The table lists minimum direct gap, effective hole mass and effective electron mass for 9 crystals of space group P4/mmm, calculated with PBE in FLEUR MaX-R8.1. The geometries were taken from a previous relaxation with PBEsol. Unlike the other columns, the mean atomic mass does not come from the calculations but from the formula.

```
crystal	minimum direct gap (eV)	mean atomic mass (u)	hole mass (mₑ)	electron mass (mₑ)
NaLiH2	4.0	7.99	0.7	0.47
LuBi2ClO4	1.6	86.55	0.9	0.26
LuYAl2O6	3.7	41.38	0.7	0.46
YAlN2	0.5	35.98	0.2	0.09
LiGaO2	1.2	27.17	1.3	0.18
Cs2BrCl	4.9	95.29	1.0	0.32
LiAgCl2	3.8	46.43	0.7	0.30
Tl2IBr	1.6	153.89	0.3	0.32
CsRbGe2Cl6	0.6	57.63	0.1	0.14
```

The effective electron mass ranges from 0.09 mₑ for YAlN2 to 0.47 mₑ for NaLiH2. A larger minimum direct gap mostly goes with a larger effective electron mass in this table. The tendency does not hold for Cs2BrCl compared with LuYAl2O6. With minimum direct gap values of 4.9 eV and 3.7 eV, their effective electron masses are 0.32 mₑ and 0.46 mₑ, so the effective electron mass of Cs2BrCl is smaller.